Mean nearest-neighbour distance, lattice parameter c and density for crystals of space group P4/nmm that contain carbon: calculated values

The following table holds calculated values of the mean nearest-neighbour distance, lattice parameter c and density for 7 crystals of space group P4/nmm that contain carbon. The calculations were done with PET-MAD-S 1.6 in UPET 0.3.1.

| crystal | mean nearest-neighbour distance (Å) | c (Å) | density (g/cm³) |
|---|---|---|---|
| Nb2CN | 2.1982 | 8.974 | 7.928 |
| LaRuC | 2.4216 | 8.241 | 7.235 |
| HfTiC2 | 2.1803 | 8.968 | 9.087 |
| ScAgC2 | 1.8143 | 7.937 | 5.707 |
| NbSiC | 1.9361 | 6.793 | 6.133 |
| NbWC | 2.1108 | 7.693 | 12.228 |
| NbAlC | 2.0298 | 7.503 | 5.710 |

The lattice parameter c is largest for Nb2CN (8.974 Å) and smallest for NbSiC (6.793 Å). The mean nearest-neighbour distance and the lattice parameter c broadly rise together: the crystals with a larger mean nearest-neighbour distance mostly have a larger lattice parameter c. Against this tendency, NbAlC has a larger mean nearest-neighbour distance than ScAgC2 (2.0298 Å against 1.8143 Å) and still a smaller lattice parameter c (7.503 Å against 7.937 Å).